The volume per atom and density of 6 crystals of space group Pnma are tabulated below. I obtained them from calculations with PET-OMat-S, carried out in UPET 0.3.1. The mean atomic mass in the table is not a calculated result. It follows directly from the chemical formula.

```
crystal  volume per atom (Å³)  mean atomic mass (u)  density (g/cm³)
Pt2Si                   15.00                   139             15.4
MoAs                    16.47                    85              8.6
MnPd2                   15.13                    89              9.8
SrSnO3                  13.78                    51              6.1
HfMoSi                  16.62                   101             10.1
ZrAs2                   19.32                    80              6.9
```

I find the largest volume per atom for ZrAs2, 19.32 Å³, and the smallest volume per atom for SrSnO3, 13.78 Å³. Knowing the volume per atom of a crystal in this set tells me little about its mean atomic mass.